This table gives the minimum direct gap, electron affinity and ionisation energy of 7 films with (11-20) faces. Every value was computed with RPBE+D3 using VASP. All crystal structures had been relaxed with PBE before these calculations.

| crystal | crystal structure | film | minimum direct gap (eV) | electron affinity (eV) | ionisation energy (eV) |
|---|---|---|---|---|---|
| CdHgS2(11-20) | – | 8 Å, S at the surface | 1.233 | 4.503 | 5.736 |
| AlInAsP(11-20) | R3m | 4.1 Å | 2.045 | 3.479 | 5.494 |
| Al3AsP2(11-20) | P3m1 | 9.9 Å | 1.129 | 4.505 | 5.483 |
| CdHgSeS(11-20) | – | 8 Å, Se at the surface | 1.109 | 4.352 | 5.461 |
| CdTe(11-20) | wurtzite | 14.0 Å | 1.391 | 3.900 | 5.291 |
| CdHgTeS(11-20) | – | 8 Å, Te at the surface | 0.811 | 3.984 | 4.795 |
| K4BeAsP(11-20) | R3m | 11.3 Å | 0.579 | 2.031 | 2.588 |

Crystals with a larger minimum direct gap mostly have a higher ionisation energy as well, though not without exceptions. For CdTe(11-20) (minimum direct gap 1.391 eV, ionisation energy 5.291 eV) and Al3AsP2(11-20) (minimum direct gap 1.129 eV, ionisation energy 5.483 eV), the tendency fails: the larger minimum direct gap belongs to CdTe(11-20), yet its ionisation energy is lower. CdHgS2(11-20) has the highest ionisation energy in the table, at 5.736 eV, and K4BeAsP(11-20) the lowest, at 2.588 eV.